I calculated the density of states near the Fermi level and Fermi velocity for 12 crystals of three elements with PBE, using CP2K 2026.2, and list the results below. The crystal structures were relaxed beforehand with PBEsol.

```
crystal     structure  DOS within 0.2 eV of the Fermi level (states/eV per atom)  mean Fermi velocity (×10⁵ m/s)
CoMoSi   half-Heusler                                                       1.23                           1.947
HfVCd            I4mm                                                       0.96                           2.657
NbRuSi2         I-4m2                                                       0.79                           3.809
VWSi     half-Heusler                                                       0.74                           3.416
TiMoC            P3m1                                                       0.62                           2.090
TiNbSi2          Pmm2                                                       0.58                           4.612
V2CN             R-3m                                                       0.57                           3.778
MnGa2Ru        P4/mmm                                                       0.51                           4.187
TaMoC2          P-6m2                                                       0.50                           3.718
In2CoNi        P4/mmm                                                       0.46                           5.540
HfCrN2         P4/mmm                                                       0.33                           6.009
AgSbTe2          R-3m                                                       0.26                           7.108
```

On the whole, the density of states near the Fermi level falls as the Fermi velocity rises, though not for every pair. The tendency does not hold for TiNbSi2 and TaMoC2. Although TiNbSi2 has the higher Fermi velocity, 4.612 ×10⁵ m/s compared with 3.718 ×10⁵ m/s, its density of states near the Fermi level of 0.58 states/eV per atom is higher than the 0.50 states/eV per atom of TaMoC2.

There is a further exception in my results. For NbRuSi2 I obtain a Fermi velocity of 3.809 ×10⁵ m/s and a density of states near the Fermi level of 0.79 states/eV per atom, whereas for TiMoC the values are 2.090 ×10⁵ m/s and 0.62 states/eV per atom. So NbRuSi2 has the higher Fermi velocity, yet its density of states near the Fermi level is higher than that of TiMoC. At the top end of density of states near the Fermi level is CoMoSi with 1.23 states/eV per atom. At the bottom end is AgSbTe2 with 0.26 states/eV per atom. I find a mean density of states near the Fermi level of 0.83 states/eV per atom for the 4 crystals that contain silicon and of 0.53 states/eV per atom for the remainder.